The following table gives calculated values for 12 crystals that contain titanium: the net spin moments per atom, obtained with vdW-DF-cx in SIESTA. Before these calculations, the structures had been relaxed with PBEsol. Unlike the other columns, the mean atomic mass comes from the formula alone and was not calculated.

```
crystal,structure,mean atomic mass (u),net moment per atom (μB)
TiMn3O6,R3,30.9,0.297
Ti2CrN3,C2/m,31.6,0.207
SrTi3O6,P4/mmm,32.7,0.187
BaTi3O6,P4/mmm,37.7,0.171
TiVO4,P-42_1m,27.1,0.167
HfTiV2O8,C222,38.0,0.161
TiV3O6,R3,29.7,0.136
TiAu2,I4/mmm,147.3,0.105
HfTiTa2O8,C222,59.7,0.104
TiRu2BiO6,R3,55.5,0.097
Hf2TiNbO8,P2,52.1,0.057
TiTaN2,Amm2,64.2,0.007
```

- With 0.297 μB, the net spin moment per atom of TiMn3O6 is the largest in the table. The net spin moment per atom of TiTaN2, 0.007 μB, is the smallest.
- There is a general trend in the table. When the mean atomic mass is higher, the net spin moment per atom is in most cases smaller.
- An exception can be seen in Ti2CrN3 and TiVO4. With a mean atomic mass of 31.6 u against 27.1 u, Ti2CrN3 has the higher mean atomic mass, and still its net spin moment per atom is larger: 0.207 μB against 0.167 μB for TiVO4.